# Volume per atom and minimum optical phonon frequency for a set of crystals of space group R3m that contain sulfur

For 8 crystals of space group R3m that contain sulfur, the volume per atom and minimum optical phonon frequency were calculated with PET-OMAD-S using UPET, and the results are collected in the table below. The mean atomic mass listed in the table is not a result of the calculations but follows directly from the chemical formula.

| crystal | mean atomic mass (u) | volume per atom (Å³) | min. optical phonon at Γ (cm⁻¹) |
|---|---|---|---|
| Ga2CS | 46 | 15.8 | 100.5 |
| AgBS2 | 46 | 15.8 | 58.7 |
| CdCu4S5 | 53 | 18.2 | 33.5 |
| Mg2Zn3TeS4 | 50 | 22.2 | 29.5 |
| Zn5Te2Se2S | 77 | 23.9 | 33.3 |
| Zn3Pb2SeS4 | 82 | 24.8 | -25.8 |
| CdHgSeS | 106 | 26.7 | 24.3 |
| CdPbS2 | 96 | 29.2 | 18.3 |

As a general tendency, rather than a rule, the crystals with a larger volume per atom are those with a lower minimum optical phonon frequency. Compared with Mg2Zn3TeS4, Zn5Te2Se2S has the larger volume per atom (23.9 Å³ against 22.2 Å³) and nevertheless the higher minimum optical phonon frequency (33.3 cm⁻¹ against 29.5 cm⁻¹), contrary to the tendency. Of the crystals in the table, Ga2CS has the highest minimum optical phonon frequency (100.5 cm⁻¹) and Zn3Pb2SeS4 the lowest (-25.8 cm⁻¹). The table lists the computed phonon frequencies. A negative value corresponds to an imaginary frequency, and from this it follows that the structure is not stable in this arrangement.